### Crystals of space group Pmm2: calculated minimum optical phonon frequency and transverse speed of sound

Here we look at 7 crystals of space group Pmm2. Their minimum optical phonon frequency and transverse speed of sound, as listed below, are results of calculations with PET-OMat-S, performed in UPET 0.3.1. The column of mean atomic masses requires no calculation of this kind, since it is determined by the formula alone.

| crystal | mean atomic mass (u) | min. optical phonon at Γ (cm⁻¹) | transverse speed of sound (km/s) |
|---|---|---|---|
| MnCo2Pt | 92.0 | 111 | 2.3 |
| Ti3NbSi4 | 43.6 | 103 | 3.8 |
| Hf2PdPtSiGe | 126.5 | 96 | 2.4 |
| AlGaSbP | 62.4 | 75 | 2.9 |
| AlGa2InSb4 | 96.0 | 40 | 2.2 |
| Si3Sn4C | 71.4 | 38 | 2.6 |
| Cd2Hg2Te2SeS | 124.0 | 20 | 1.5 |

The transverse speed of sound ranges from 1.5 km/s for Cd2Hg2Te2SeS to 3.8 km/s for Ti3NbSi4. The table suggests an inverse connection between transverse speed of sound and mean atomic mass. Crystals with a higher transverse speed of sound usually show a lower mean atomic mass. The tendency does not hold for every pair. Compare Hf2PdPtSiGe and AlGa2InSb4: Hf2PdPtSiGe has the higher transverse speed of sound (2.4 km/s against 2.2 km/s), while its mean atomic mass is higher (126.5 u against 96.0 u). The 3 crystals that contain silicon have a mean transverse speed of sound of 2.9 km/s, while the others have a mean of 2.2 km/s.